## Table of band gap, volume per atom and density for crystals of space group P3m1 that contain sulfur

9 crystals of space group P3m1 that contain sulfur with their band gap, volume per atom and density, calculated with WC in GPAW 26.7.0.

```
crystal      band gap (eV)  volume per atom (Å³)  density (g/cm³)
Mg3Zn3Se2S4          1.674                 21.94             3.50
Be3HgSe2S2           1.344                 18.14             5.15
Zn4SeS3              1.541                 19.94             4.55
Cd2Hg2SeS3           0.000                 25.99             6.40
Cd6SeS5              0.655                 25.17             5.02
Zn2Hg2SeS3           0.000                 23.06             6.37
Zn3Hg3Se2S4          0.231                 23.40             6.41
Hg6SeS5              0.000                 26.25             7.61
Zn6SeS5              1.547                 19.71             4.43
```

Hg6SeS5 tops the table in volume per atom with 26.25 Å³, and Be3HgSe2S2 comes last with 18.14 Å³. On the whole, the larger the band gap, the smaller the volume per atom. Mg3Zn3Se2S4 and Be3HgSe2S2 go against this. Mg3Zn3Se2S4 has the larger band gap (1.674 eV against 1.344 eV) but a larger volume per atom (21.94 Å³ against 18.14 Å³).